Here we look at 19 crystals of four elements. For each one, the table gives the bulk modulus, volume per atom and Poisson's ratio as calculated with MACE-MPA-0 using MACE.

```
crystal                bulk modulus (GPa)  volume per atom (Å³)  Poisson's ratio
BaGeSO2 (P4/mmm)                    96.74                16.907             0.26
Mg2Pb2Te3Se (Pmmm)                  43.30                30.122             0.28
Zr2HfW3N6 (P3)                     244.54                11.639             0.39
SrEuTeSe (R3m)                      39.02                33.144             0.23
Al4Bi2SbAs (P-4m2)                  50.58                29.706             0.32
NaZr2BiO6 (C2/m)                    54.64                17.797             0.26
ZrHf3PC3 (Pmmm)                    202.73                13.953             0.23
HfTiSn2S8 (C2/m)                    45.95                22.963             0.28
SiGeSn2O8 (I-4)                    191.16                10.410             0.38
NbRuPb2O6 (P4/mbm)                 157.05                13.535             0.36
Ba2TiRuO6 (Amm2)                   133.94                13.407             0.30
LiTa2AgO6 (R-3)                    146.10                11.799             0.26
Mg4HfSiO8 (F-43m)                  149.44                10.813             0.30
ScFeBi2O6 (R3)                     106.51                13.671             0.32
Zn4TeSeS2 (Pmm2)                    55.48                23.275             0.31
GaInCu2O4 (C2/m)                   126.07                12.915             0.34
Na2MgSeS (I2_12_12_1)               25.85                27.249             0.29
Mg2Cd2SeS3 (Amm2)                   49.86                25.647             0.36
La2ScAlO6 (R-3)                    173.64                12.248             0.32
```

Among these crystals, SrEuTeSe has the largest volume per atom (33.144 Å³). The smallest value, 10.410 Å³, is found for SiGeSn2O8. As a general pattern, the volume per atom tends to be smaller where the bulk modulus is higher. Some crystals may not follow it. Looking closely, ZrHf3PC3 and LiTa2AgO6 do not fit the pattern. The bulk modulus is 202.73 GPa for ZrHf3PC3 and 146.10 GPa for LiTa2AgO6, while the volume per atom is 13.953 Å³ for ZrHf3PC3 and 11.799 Å³ for LiTa2AgO6, so the volume per atom of ZrHf3PC3 is larger. Splitting the table into two groups helps. Those that contain selenium, 5 crystals in all, average 27.887 Å³ in volume per atom, compared with 15.126 Å³ for the rest. Whether all of these crystals can be made is not something these calculations show. Some of them exist only on paper.